**A table of maximum gap near the Fermi level and defect formation energy for indium vacancies**

The table below lists the maximum gap near the Fermi level and defect formation energy of 13 indium vacancies, all calculated with r2SCAN in VASP.

```
crystal	crystal structure	defect	max. gap near the Fermi level (eV)	defect formation energy (eV)
In4SbAsP2	Amm2	In vacancy (next to 2 As and 2 P), cell of 31 atoms	0.34	4.019
InAgSe2	I-42d	In vacancy, cell of 31 atoms	0.56	3.986
Al2GaInO6	R3	In vacancy, cell of 39 atoms	3.11	8.314
YInO3	R32	In vacancy, cell of 29 atoms	2.60	9.387
AlIn5As6	Cm	In vacancy (site 2 of 5), cell of 35 atoms	0.48	3.949
AlIn4As4P	Cm	In vacancy (site 1 of 4), cell of 29 atoms	0.68	4.095
Ga3In2As5	Imm2	In vacancy, cell of 29 atoms	0.32	3.606
InAgS2	I-42d	In vacancy, cell of 31 atoms	0.96	4.766
ScInN2	P2/m	In vacancy (site 2 of 2), cell of 23 atoms	2.05	5.460
Ga3In4AsP6	Cm	In vacancy (site 2 of 4), cell of 27 atoms	1.09	4.640
In5AgSe4S4	P-42m	In vacancy (next to 4 S), cell of 27 atoms	1.17	4.244
MgIn2S4	spinel	In vacancy, cell of 27 atoms	1.95	5.066
MgIn2O4	spinel	In vacancy, cell of 27 atoms	1.80	8.930
```

Crystals with a higher defect formation energy tend to have a larger maximum gap near the Fermi level as well, though there are exceptions. Counterexample: the In vacancy in InAgS2, defect formation energy 4.766 eV, maximum gap near the Fermi level 0.96 eV, against the In vacancy in In5AgSe4S4, defect formation energy 4.244 eV, maximum gap near the Fermi level 1.17 eV. The defect formation energy is higher for the In vacancy in InAgS2, the maximum gap near the Fermi level smaller. Of all entries, the In vacancy in Al2GaInO6 has the largest maximum gap near the Fermi level at 3.11 eV, and the In vacancy in Ga3In2As5 has the smallest maximum gap near the Fermi level at 0.32 eV. Of the crystals listed, 3 contain oxygen. Their mean maximum gap near the Fermi level is 2.50 eV, while the others have a mean of 0.96 eV.

For the defects, charge is zero, and energies are for exchanging atoms with the pure elements.